This table collects calculated values of elastic constant C11, formation energy and elastic constant C13 for 12 crystals of space group P4/mmm that contain copper. The calculations used HSE06 as implemented in the unnamed code.

```
crystal   C11 (GPa)  formation energy (eV/atom)  C13 (GPa)
La2CdCu          65                      -0.254      36.58
La2CuAg          82                      -0.214      38.59
La2CuAu          97                      -0.476      42.11
La2CuPd          92                      -0.506      43.34
Y3Zn2Cu          97                      -0.343      45.00
TiAl5Cu         160                      -0.228      89.27
TiAlCu2         218                      -0.213      90.78
NbAlCu2         209                      -0.114     121.62
TaAlCu2         250                      -0.088     126.13
Ti3Co2Cu        105                      -0.034     135.81
AlCu2W          316                       0.100     150.55
NbCu6Mo         289                       0.299     161.73
```

Of all crystals in the table, NbCu6Mo has the highest formation energy, at 0.299 eV/atom. The lowest formation energy belongs to La2CuPd, at -0.506 eV/atom. Crystals with a higher elastic constant C13 tend to have a higher formation energy as well.

La2CuPd and La2CdCu form an exception. The elastic constant C13 of La2CuPd (43.34 GPa) is higher than that of La2CdCu (36.58 GPa). Even so, the formation energy of La2CuPd (-0.506 eV/atom) is lower than that of La2CdCu (-0.254 eV/atom). For the 4 crystals that contain lanthanum, the mean formation energy is -0.362 eV/atom. It is -0.078 eV/atom for all other crystals.